The table below lists the volume per atom, bulk modulus, maximum zone-centre phonon frequency without LO shift and shear modulus of 7 crystals of space group C2/m, all calculated with MACE-MPA-0 in MACE 0.3.16.

| crystal | volume per atom (Å³) | bulk modulus (GPa) | max. phonon at Γ, no LO shift (cm⁻¹) | shear modulus (GPa) |
|---|---|---|---|---|
| ZrTi5N6 | 10.1 | 250 | 593.02 | 143.1 |
| Mg5Zn2O7 | 9.8 | 157 | 545.58 | 97.2 |
| Co3Pt2 | 13.1 | 234 | 209.52 | 101.7 |
| NbReGe4 | 15.6 | 147 | 213.55 | 95.0 |
| Sc2Ga2SiO8 | 11.9 | 148 | 814.89 | 71.6 |
| HfNbRu2O8 | 11.8 | 200 | 650.70 | 65.3 |
| Mn2Co4NiPdO8 | 10.9 | 145 | 664.05 | 39.5 |

As a rule, the shear modulus and the bulk modulus rise together here, although the rule need not hold for every pair. Check NbReGe4 and HfNbRu2O8 for yourself. NbReGe4 has the higher shear modulus (95.0 GPa, against 65.3 GPa for HfNbRu2O8), yet its bulk modulus (147 GPa) is lower than that of HfNbRu2O8 (200 GPa).